# Crystals of space group R3c that contain oxygen, calculated lattice parameter c, density and volume per atom

For 13 crystals of space group R3c that contain oxygen we calculated the lattice parameter c, density and volume per atom with SevenNet-0 in SevenNet. The values are set out in the following table.

| crystal | c (Å) | density (g/cm³) | volume per atom (Å³) |
|---|---|---|---|
| YCrO3 | 13.299 | 5.4 | 11.6 |
| ZnGeO3 | 13.313 | 6.2 | 10.0 |
| AlBiO3 | 13.430 | 8.3 | 11.3 |
| TiZnO3 | 13.907 | 5.0 | 10.6 |
| MgTiO3 | 13.934 | 3.8 | 10.6 |
| TiGaO3 | 13.961 | 5.2 | 10.6 |
| TiInO3 | 14.035 | 5.9 | 11.9 |
| BiFeO3 | 14.099 | 8.0 | 12.9 |
| MgHfO3 | 14.329 | 7.2 | 11.6 |
| NbCuO3 | 14.488 | 5.9 | 11.5 |
| HfCdO3 | 14.529 | 8.6 | 13.1 |
| NaBiO3 | 14.607 | 6.7 | 13.9 |
| ZrMnO3 | 14.647 | 5.1 | 12.7 |

ZrMnO3 shows the largest lattice parameter c in the table, at 14.647 Å, whilst YCrO3 shows the smallest, at 13.299 Å. The data suggest that the volume per atom is generally larger for crystals with a larger lattice parameter c. This does not hold for every pair. TiGaO3 has the larger lattice parameter c (13.961 Å against 13.299 Å for YCrO3), yet its volume per atom is smaller: 10.6 Å³ against 11.6 Å³.